Calculated net spin moment per atom and density of states near the Fermi level of films that contain iron

This table contains net spin moment per atom and density of states near the Fermi level of 20 films that contain iron. The values come from r2SCAN calculations run in the unnamed code.

| crystal | crystal structure | film | net moment per atom (μB) | DOS within 0.2 eV of the Fermi level (states/eV per atom) |
|---|---|---|---|---|
| AlGaFe3(10-11) | R-3m | 12.5 Å | 1.38 | 0.49 |
| FeSn(10-11) | – | 8 Å, Sn at the surface | 1.32 | 0.45 |
| FeMoSi2(001) | – | 9 Å, Mo at the surface | 0.66 | 0.51 |
| FeNi3(311) | Cu3Au type | 6.3 Å | 1.34 | 0.71 |
| GaFe3(311) | Cu3Au type | 6.5 Å | 1.97 | 0.66 |
| Fe3Co5Pt2(110) | – | 10 Å, Pt at the surface | 1.90 | 0.58 |
| Fe3Co5Ag2(110) | – | 10 Å, Ag at the surface | 1.78 | 0.54 |
| FeRu2Pb(110) | Heusler | 4.4 Å | 1.50 | 0.54 |
| AlIn2Fe4(001) | – | 10 Å, In at the surface | 1.40 | 0.62 |
| Fe6Co5Ni(010) | Cmmm | 5.9 Å | 2.31 | 0.66 |
| AlFe4Si2(001) | – | 10 Å, Si at the surface | 1.43 | 0.50 |
| CrFe2MoSi4(001) | – | 9 Å, Cr at the surface | 0.88 | 0.51 |
| Ba2FeBiO6(110) | Fm-3m | 11.7 Å | 0.30 | 0.04 |
| Fe4GeSn3(10-11) | – | 8 Å, Ge at the surface | 1.29 | 0.46 |
| Fe3Co5Pd2(110) | – | 10 Å, Pd at the surface | 1.85 | 0.65 |
| InFe4Sn3(10-11) | – | 8 Å, In at the surface | 1.34 | 0.51 |
| Fe4Sn3Pb(10-11) | – | 8 Å, Pb at the surface | 1.33 | 0.46 |
| ZrFe6Ge4(0001) | R-3m | 13.1 Å | 1.51 | 0.44 |
| FeCo4Ni4(001) | I4/mmm | 5.2 Å | 1.53 | 1.00 |
| Fe3Pt(311) | Cu3Au type | 4.4 Å | 2.44 | 0.73 |

A higher density of states near the Fermi level mostly goes with a larger net spin moment per atom in this table. Compared with ZrFe6Ge4(0001), FeMoSi2(001) has a higher density of states near the Fermi level (0.51 states/eV per atom against 0.44 states/eV per atom) but a smaller net spin moment per atom (0.66 μB against 1.51 μB), contrary to the tendency. The net spin moment per atom ranges from 0.30 μB for Ba2FeBiO6(110) to 2.44 μB for Fe3Pt(311). Averaged over the 3 entries that contain silicon, the net spin moment per atom is 0.99 μB, compared with 1.56 μB for the rest.